**Calculated formation energy, density and mean nearest-neighbour distance of crystals that contain nitrogen**

Calculated values of formation energy, density and mean nearest-neighbour distance are given below for 8 crystals that contain nitrogen. All were obtained with PET-OMAD-S in UPET 0.3.1.

```
crystal,formation energy (eV/atom),density (g/cm³),mean nearest-neighbour distance (Å)
Lu2ZrS2N2 (P-6m2),-1.47,7.201,2.40
Al5GaN6 (P3m1),-1.34,3.761,1.90
ZrTaCN (R3m),-1.27,10.839,2.22
Al6AsN5 (Pm),-1.07,3.522,1.93
Hf2GeN4 (Pm),-1.07,7.834,1.94
YAlGaInN4 (Cm),-0.78,5.390,1.98
Al2BAsN2 (I-4m2),-0.46,3.950,1.90
SiC2N4 (Pn-3m),-0.25,1.209,1.27
```

Values of the density range from 1.209 g/cm³ for SiC2N4 to 10.839 g/cm³ for ZrTaCN. A higher density mostly goes with a larger mean nearest-neighbour distance. The tendency does not hold for Al2BAsN2 compared with Al6AsN5. With density values of 3.950 g/cm³ and 3.522 g/cm³, their mean nearest-neighbour distances are 1.90 Å and 1.93 Å, so the mean nearest-neighbour distance of Al2BAsN2 is smaller. The 4 crystals that contain aluminium have a mean density of 4.156 g/cm³, the others one of 6.771 g/cm³.